The following table gives mean nearest-neighbour distance, formation energy and band gap for 9 crystals that contain lanthanum. Each value is a calculated one. The method is r2SCAN, and the program is VASP.

```
crystal              structure  mean nearest-neighbour distance (Å)  formation energy (eV/atom)  band gap (eV)
La2MgTlAg4              P4/mmm                                 3.11                      −0.280            0.0
La2PN                   P4/mmm                                 2.87                      −1.414            0.0
LaAuO3        cubic perovskite                                 2.24                      −1.610            0.0
LaAl2SbO6                I-42m                                 2.01                      −2.904            2.1
Sr2LaTaO6               P4/mmm                                 2.25                      −3.027            0.0
La2MgTiO6               P4/mmm                                 2.08                      −3.533            2.3
La2LuAlO6                   R3                                 2.06                      −3.538            4.6
La3Y3TaNbO14                P1                                 2.11                      −3.719            3.6
La3YZr4O14                R-3m                                 2.15                      −3.860            4.2
```

There is an inverse trend between the band gap and the formation energy. Crystals with a larger band gap mostly show a lower formation energy. LaAl2SbO6 and Sr2LaTaO6 break the pattern. The band gap is 2.1 eV for LaAl2SbO6 and 0.0 eV for Sr2LaTaO6. The formation energy is −2.904 eV/atom for LaAl2SbO6 and −3.027 eV/atom for Sr2LaTaO6, so that of LaAl2SbO6 is higher.